Computed density and volume per atom for crystals that contain lead

The table collects the calculated density and volume per atom of 10 crystals that contain lead, obtained with PET-MAD-S 1.6 as implemented in UPET 0.3.1. The mean atomic mass is not a result of the calculations but follows directly from the chemical formula.

```
crystal         structure  mean atomic mass (u)  density (g/cm³)  volume per atom (Å³)
Pb3Te2S             P-3m1                   151              7.8                  32.1
Zr5CuPb3         P6_3/mcm                   127              9.6                  21.9
Sr2Pb2BiAs2Cl3         Cm                   105              5.7                  30.5
CdPbS2              P-4m2                    96              5.3                  30.1
PbCl2              rutile                    93              4.6                  33.7
Ag2GePbS4             I-4                    78              5.1                  25.3
ScPb2SbO6            Imm2                    68              8.3                  13.6
ZrTiPb2O6             R3m                    65              8.0                  13.5
ZrTi2Pb3O9             Pm                    64              7.8                  13.5
LaPbB12            P4/mmm                    34              5.4                  10.4
```

Values of the volume per atom range from 10.4 Å³ for LaPbB12 to 33.7 Å³ for PbCl2. A broad positive relation between volume per atom and mean atomic mass is seen: the crystals with a larger volume per atom mostly show a higher mean atomic mass. One deviation is seen for PbCl2 compared with Zr5CuPb3: the volume per atom is larger for PbCl2 (33.7 Å³) than for Zr5CuPb3 (21.9 Å³), whereas the mean atomic mass of PbCl2 (93 u) is lower than that of Zr5CuPb3 (127 u). For the remaining crystals the mean volume per atom is 26.3 Å³, whereas for the 3 crystals that contain oxygen it is 13.5 Å³.